## Aluminium vacancies in crystals that contain phosphorus: defect formation energy and maximum gap near the Fermi level

The table lists the defect formation energy and maximum gap near the Fermi level of 9 aluminium vacancies in crystals that contain phosphorus. All values were calculated with PBEsol in VASP.

```
crystal     crystal structure                                                               defect  defect formation energy (eV)  max. gap near the Fermi level (eV)
AlPO4                     I-4  Al vacancy, −1% biaxial strain in the (001) plane, cell of 29 atoms                        13.659                                4.67
Al2InP3                  Imm2                                         Al vacancy, cell of 29 atoms                         5.102                                1.34
GaAlP2                  I-42d                                         Al vacancy, cell of 31 atoms                         4.744                                1.22
AlGaIn2P4                 I-4                                         Al vacancy, cell of 31 atoms                         4.727                                1.14
Al2In3P5                 Imm2                                         Al vacancy, cell of 29 atoms                         4.832                                1.10
Al4Ga2As5P                 Cm                           Al vacancy (site 4 of 4), cell of 35 atoms                         3.854                                0.95
Al5SbAs3P                  Cm                  Al vacancy (next to 2 As and 2 P), cell of 29 atoms                         4.027                                0.83
Al4SbP3                    Cm                           Al vacancy (site 4 of 4), cell of 31 atoms                         4.256                                0.66
Al6P5N                   P31m                           Al vacancy (site 3 of 3), cell of 35 atoms                         4.368                                0.27
```

As a rule, the maximum gap near the Fermi level is larger in the crystals whose defect formation energy is higher. The rule is not strict. Not every pair follows the trend. Take the Al vacancy in Al6P5N and the Al vacancy in Al4Ga2As5P, with a defect formation energy of 4.368 eV and 3.854 eV. The maximum gap near the Fermi level values are 0.27 eV and 0.95 eV. So the maximum gap near the Fermi level of the Al vacancy in Al6P5N is smaller, against the trend.

All defects here are neutral, and the energies refer to exchange of atoms with the pure elements.